For 10 crystals that contain antimony, the table gives the volume per atom and density as calculated in VASP at the BEEF-vdW level.

\begin{tabular}{lrr}
\hline
crystal & volume per atom (Å³) & density (g/cm³) \\
\hline
GaSb (wurtzite) & 30.6 & 5.19 \\
Ga5Sb2As3 (Imm2) & 26.6 & 5.10 \\
Al3InSb4 (Amm2) & 32.1 & 4.42 \\
Ni3Sb (P6\_3/mmc) & 13.2 & 9.39 \\
LuSbO4 (I4\_1/a) & 12.7 & 7.89 \\
Ga8Sb7P (P3m1) & 29.3 & 5.11 \\
Ga2SbP (Pmc2\_1) & 25.4 & 4.77 \\
In5SbP2N2 (R3m) & 24.1 & 5.41 \\
Ga4SbP3 (P6\_3mc) & 23.1 & 4.43 \\
Si3Sb4 (P6\_3/m) & 33.4 & 4.06 \\
\hline
\end{tabular}

Crystals with a higher density mostly have a smaller volume per atom. GaSb and Ga4SbP3 run counter to this tendency. The density of GaSb (5.19 g/cm³) exceeds that of Ga4SbP3 (4.43 g/cm³), whereas the volume per atom of GaSb (30.6 Å³) is larger than that of Ga4SbP3 (23.1 Å³).

The mean atomic mass of GaSb is 95.74 u, that of Ga4SbP3 is 61.70 u. This difference more than makes up for the larger volume per atom of GaSb, which is why GaSb has the higher density. Similar densities do not guarantee similar volumes per atom: Al3InSb4 has 4.42 g/cm³ and 32.1 Å³, Ga4SbP3 has 4.43 g/cm³ and 23.1 Å³.